### Results for crystals of two elements: density of states near the Fermi level and Fermi velocity

For 16 crystals of two elements we calculated density of states near the Fermi level and Fermi velocity with vdW-DF-C09, using SIESTA, and collected the results in the table. The geometries were taken from an earlier relaxation with PBEsol. The mean atomic mass is not a result of the calculations. It follows directly from the formula.

```
crystal,structure,mean atomic mass (u),DOS within 0.2 eV of the Fermi level (states/eV per atom),mean Fermi velocity (×10⁵ m/s)
MnO,rock salt,35.47,0.53,4.4
Ti3Co,P4/mmm,50.63,1.24,2.2
TiCo,WC type,53.40,1.33,2.2
AlCu3,Fm-3m,54.41,0.26,11.9
FeNi,C2/m,57.27,0.86,3.0
NiCu,C2/m,61.12,1.10,2.3
CoCu3,Cmmm,62.39,0.71,3.9
MoP,WC type,63.46,0.38,6.3
NbNi3,I4/mmm,67.25,0.42,4.0
CoRh3,Cmmm,91.92,1.77,3.1
GaRu3,Fm-3m,93.23,0.91,2.3
Co3Au,Cu3Au type,93.44,1.11,3.3
TaN,NiAs type,97.48,0.26,4.9
TaCo,WC type,119.94,1.44,2.8
ScPt3,Cu3Au type,157.55,0.67,4.0
FePt3,Cu3Au type,160.27,1.13,3.1
```

There is a tendency for the Fermi velocity to be lower in crystals whose density of states near the Fermi level is higher. CoRh3 and NiCu go against this. The density of states near the Fermi level is 1.77 states/eV per atom for CoRh3 and 1.10 states/eV per atom for NiCu, while the Fermi velocity is 3.1 ×10⁵ m/s for CoRh3 and 2.3 ×10⁵ m/s for NiCu, so CoRh3 has the higher Fermi velocity despite its higher density of states near the Fermi level. Co3Au and FeNi also go against the tendency. The density of states near the Fermi level of Co3Au is higher, at 1.11 states/eV per atom compared with 0.86 states/eV per atom for FeNi, but its Fermi velocity is higher, with 3.3 ×10⁵ m/s against 3.0 ×10⁵ m/s. The 3 crystals that contain copper have a mean Fermi velocity of 6.0 ×10⁵ m/s. The others average 3.5 ×10⁵ m/s.